For 10 crystals of four elements, the table gives estimated Vickers hardness and elastic constant C12. The values come from MACE-MPA-0 calculations that I run in MACE 0.3.16.

| crystal | estimated Vickers hardness (GPa) | C12 (GPa) |
|---|---|---|
| In5As2P2N (R3m) | 3.6 | 49.1 |
| InB2As2P (P3m1) | 4.4 | 37.2 |
| Ga6As3P2N (P3m1) | 4.4 | 64.3 |
| AlGa2SbP2 (P3m1) | 4.9 | 44.0 |
| Ga5AsP3N (R3m) | 5.2 | 61.3 |
| Al2GaB3As6 (P3m1) | 5.4 | 52.7 |
| Al3Ga5As4P4 (R3m) | 6.0 | 55.4 |
| AlGa4InP6 (R3) | 6.1 | 57.9 |
| AlGaIn2N4 (P-42m) | 9.5 | 108.1 |
| Al3Ga3In2N8 (P-4) | 14.0 | 135.1 |

The estimated Vickers hardness ranges from 3.6 GPa for In5As2P2N up to 14.0 GPa for Al3Ga3In2N8. Crystals with a higher estimated Vickers hardness mostly have a higher elastic constant C12 as well, though not without exception. Against this tendency, Al2GaB3As6 has a higher estimated Vickers hardness than Ga6As3P2N (5.4 GPa against 4.4 GPa) and yet a lower elastic constant C12 (52.7 GPa against 64.3 GPa). I find the same kind of exception when I compare Al3Ga5As4P4 with Ga5AsP3N. With 6.0 GPa against 5.2 GPa, Al3Ga5As4P4 has the higher estimated Vickers hardness, and still its elastic constant C12 is lower: 55.4 GPa, where Ga5AsP3N gives 61.3 GPa. The mean estimated Vickers hardness is 4.9 GPa among the crystals that contain phosphorus (there are 7) and 9.6 GPa among the others.